**Outward shift of the neighbours and defect formation energy across point defects in crystals that contain tungsten**

Table below has 11 point defects in crystals that contain tungsten. Columns: outward shift of the neighbours and defect formation energy. All values calculated with PET-OMat-S+D3(BJ) in UPET 0.3.1.

| crystal | crystal structure | defect | mean outward shift of neighbours (Å) | defect formation energy (eV) |
|---|---|---|---|---|
| W3MoSe4S4 | Pmm2 | Se-on-S antisite (site 1 of 2), cell of 24 atoms | 0.025 | 0.5 |
| W2Mo2Se3S5 | P3m1 | Se-on-S antisite (site 3 of 5), cell of 36 atoms | 0.041 | 0.6 |
| WSeS | P-3m1 | Se-on-S antisite, cell of 24 atoms | 0.022 | 0.6 |
| W2TeS3 | P3m1 | Te vacancy, cell of 23 atoms | -0.032 | 1.9 |
| W2TeSe3 | P3m1 | Te vacancy, cell of 23 atoms | -0.071 | 2.5 |
| WSe2 | P6_3/mmc | Se vacancy, −4.5% biaxial strain in the (0001) plane, cell of 23 atoms | -0.059 | 2.8 |
| WMoTeSe3 | P3m1 | Se vacancy (site 1 of 3), cell of 23 atoms | -0.052 | 3.6 |
| WMoSeS3 | P3m1 | Mo vacancy (next to 3 S and 3 Se), cell of 35 atoms | -0.051 | 5.3 |
| WMoTeS3 | P3m1 | S-on-Mo antisite, cell of 24 atoms | 0.063 | 5.7 |
| W4TeS7 | P3m1 | W vacancy (site 3 of 4), cell of 35 atoms | 0.011 | 5.9 |
| WMoS4 | Pmma | W vacancy, cell of 23 atoms | -0.027 | 6.5 |

Checked outward shift of the neighbours against defect formation energy. No clear relation in this set. Split the table. The 8 crystals that contain sulfur have a mean outward shift of the neighbours of 0.007 Å. The remaining ones have -0.061 Å.

Only neutral defects are considered. Atoms are exchanged with the pure elements.